### Computed transverse speed of sound and elastic constant C33 of crystals of two elements

The values below were calculated, not measured. They cover transverse speed of sound and elastic constant C33 for 10 crystals of two elements and were obtained with MACE-MPA-0 in MACE 0.3.16.

| crystal | transverse speed of sound (km/s) | C33 (GPa) |
|---|---|---|
| TiN (NiAs type) | 5.769 | 565 |
| TaB2 (P6/mmm) | 4.271 | 324 |
| ZrS (WC type) | 4.071 | 306 |
| TiGa (P4/mmm) | 3.387 | 184 |
| CoCu (R-3m) | 2.944 | 292 |
| Co2Cu3 (R-3m) | 2.804 | 276 |
| NaAs (P4/mmm) | 2.366 | 111 |
| Cu5Pt (P-3m1) | 2.295 | 245 |
| Cu2Ir (I4/mmm) | 1.958 | 190 |
| LaIn6 (P4/nbm) | 1.318 | 81 |

The highest elastic constant C33 was found for TiN, at 565 GPa. The lowest elastic constant C33 was that of LaIn6, at 81 GPa. On the whole, a higher transverse speed of sound went with a higher elastic constant C33 in this table.

The comparison of TiGa with Co2Cu3 ran the other way. With 3.387 km/s against 2.804 km/s, TiGa had the higher transverse speed of sound, yet its elastic constant C33 of 184 GPa was lower than the 276 GPa of Co2Cu3. NaAs and Cu2Ir were a further exception: NaAs had the higher transverse speed of sound (2.366 km/s against 1.958 km/s), yet its elastic constant C33 was lower than that of Cu2Ir (111 GPa against 190 GPa).